Calculations with PBE, performed in the unnamed plane-wave code, provide the bulk modulus, transverse speed of sound and effective hole mass of the 16 crystals that contain oxygen tabulated below.

| crystal | structure | bulk modulus (GPa) | transverse speed of sound (km/s) | hole mass (mₑ) |
|---|---|---|---|---|
| In2SiGeO7 | Imma | 205.97 | 3.56 | 4.459 |
| SnSiO4 | C222_1 | 13.10 | 2.28 | 4.204 |
| Li7InO4 | C2/m | 40.07 | 2.11 | 3.123 |
| TiZnO3 | Pna2_1 | 60.11 | 3.30 | 2.323 |
| ScAl2InO6 | R3 | 173.58 | 4.37 | 2.115 |
| AlGaBi2O6 | R3 | 110.48 | 2.39 | 1.849 |
| Mg2TiSiO6 | R3 | 173.47 | 5.03 | 1.688 |
| ScBS2O | Cc | 83.57 | 3.81 | 1.588 |
| ZrHfSiGeO8 | I-4 | 215.42 | 3.67 | 1.552 |
| SiGe2SnO8 | Pm | 210.83 | 4.57 | 1.421 |
| Sr2HfPbO6 | Fm-3m | 134.50 | 3.04 | 1.296 |
| MgHfAl2O6 | P4/mmm | 199.49 | 4.36 | 0.956 |
| CaTiSeO2 | P3m1 | 100.20 | 2.96 | 0.574 |
| CaZr2PbO6 | Cmmm | 148.71 | 3.62 | 0.539 |
| MgZn3Cd2O6 | C2 | 112.14 | 2.41 | 0.412 |
| ZnO | P6_3mc | 129.04 | 2.74 | 0.378 |

The crystals Mg2TiSiO6 and Li7InO4 mark the two ends of the range in transverse speed of sound, with 5.03 km/s and 2.11 km/s, respectively. Crystals with a higher bulk modulus tend to have a higher transverse speed of sound as well, although the relation is not strict. A counterexample is provided by ZrHfSiGeO8 and Mg2TiSiO6. The former has the higher bulk modulus, 215.42 GPa as opposed to 173.47 GPa, but the lower transverse speed of sound, 3.67 km/s as opposed to 5.03 km/s.